For 6 point defects in crystals that contain nitrogen, the table gives the density of states near the Fermi level and change in volume per atom as calculated with HSE12s in the unnamed code.

| crystal | crystal structure | defect | DOS within 0.4 eV of the Fermi level (states/eV per atom) | change in volume (%) |
|---|---|---|---|---|
| B7P2N5 | R3m | 3.57% Si | 0.07 | 0.03 |
| NbN | WC type | Fe-doped, cell of 36 atoms | 0.08 | -0.61 |
| Hf4InN3 | P6_3/mmc | P-doped, cell of 48 atoms | 0.20 | 1.93 |
| WN | WC type | Cd-doped, cell of 36 atoms | 0.30 | 2.04 |
| TiN | rock salt | Si-doped, cell of 54 atoms | 0.31 | -0.63 |
| Ti2InN | P6_3/mmc | Cd-doped, cell of 32 atoms | 0.40 | 0.26 |

We find the largest change in volume per atom for Cd-doped WN, at 2.04 %, and the smallest change in volume per atom for Si-doped TiN, at -0.63 %. Knowing the change in volume per atom of a crystal in this table tells us little about its density of states near the Fermi level.